## Minimum direct gaps for a set of crystals of space group P-43m

For 7 crystals of space group P-43m, we calculated the minimum direct gaps using HSE06 as implemented in PySCF, and the results are collected here. All structures had been relaxed with PBE before these calculations. The mean atomic mass is set by the formula, not by the calculations.

```
crystal   minimum direct gap (eV)  mean atomic mass (u)
In4AsP3                     0.783                 78.39
AlGa3Sb4                    0.613                 90.40
Si3Ge5                      1.110                 55.93
Ga3AlAs4                    1.171                 66.98
Si3Sn5                      0.341                 84.73
TaCu3Se4                    2.850                 85.93
TaCu3Te4                    2.301                110.25
```

The minimum direct gap does not follow the mean atomic mass in any obvious way here. In this set, the minimum direct gap spans 0.341 eV (Si3Sn5) to 2.850 eV (TaCu3Se4).